Table of band gap, ionisation energy and electron affinity for sheets that contain bismuth

r2SCAN+D4 calculations in VASP give the band gap, ionisation energy and electron affinity shown below for 9 sheets that contain bismuth. The geometries come from an earlier PBE+D3(BJ) relaxation.

```
crystal           form  band gap (eV)  ionisation energy (eV)  electron affinity (eV)
BiClO         3 layers          3.067                   7.820                    4.75
Bi2Te3    single layer          1.368                   5.601                    4.23
Bi3SbTe6  single layer          1.210                   5.428                    4.22
BiSbTe3   single layer          1.090                   5.265                    4.17
Bi2S3         2 layers          1.001                   6.251                    5.25
Bi2Se3        3 layers          0.615                   5.657                    5.04
Bi2Te2S       3 layers          0.614                   5.141                    4.53
BiSb3Te6      2 layers          0.575                   4.789                    4.21
Bi4Te3S3      2 layers          0.298                   5.245                    4.95
```

Where the ionisation energy is higher, the band gap is usually larger too. Compared with Bi2Te3, Bi2S3 has a higher ionisation energy (6.251 eV, 5.601 eV) and still a smaller band gap (1.001 eV, 1.368 eV). BiClO shows the highest ionisation energy here (7.820 eV), while BiSb3Te6 shows the lowest (4.789 eV). The 6 crystals that contain tellurium have a mean ionisation energy of 5.245 eV, the others one of 6.576 eV.